### Crystals of three elements: calculated Fermi velocity and density of states near the Fermi level

For 9 crystals of three elements, we calculated the Fermi velocity and density of states near the Fermi level using MS2 as implemented in GPAW 26.7.0, and the results are collected here. The crystal structures were relaxed beforehand with PBEsol. Mean atomic masses are taken from the chemical formulas rather than from the calculations.

\begin{tabular}{lrrrr}
\hline
crystal & structure & mean Fermi velocity (×10⁵ m/s) & DOS within 0.2 eV of the Fermi level (states/eV per atom) & mean atomic mass (u) \\
\hline
ZnSiP2 & P3m1 & 3.324 & 0.153 & 39 \\
WSiC2 & R3m & 3.437 & 0.386 & 59 \\
TaVGe2 & Pmm2 & 4.617 & 0.508 & 94 \\
LiCo2Ge & Heusler & 5.936 & 0.348 & 49 \\
Ni2AsP & P-6m2 & 6.244 & 0.396 & 56 \\
In2AsP & R-3m & 6.830 & 0.505 & 84 \\
SiPbAs2 & R3m & 6.874 & 0.434 & 96 \\
Ga2TeS & R-3m & 8.592 & 0.419 & 75 \\
GaGeSn2 & Cm & 9.513 & 0.417 & 95 \\
\hline
\end{tabular}

The Fermi velocity is highest for GaGeSn2 (9.513 ×10⁵ m/s) and lowest for ZnSiP2 (3.324 ×10⁵ m/s). As a general tendency, the mean atomic mass is higher in crystals whose Fermi velocity is higher. Compare LiCo2Ge and WSiC2: the Fermi velocity is higher for LiCo2Ge (5.936 ×10⁵ m/s against 3.437 ×10⁵ m/s), while the mean atomic mass of LiCo2Ge is lower (49 u against 59 u). The 3 crystals that contain silicon have a mean Fermi velocity of 4.545 ×10⁵ m/s, compared with 6.955 ×10⁵ m/s for the rest.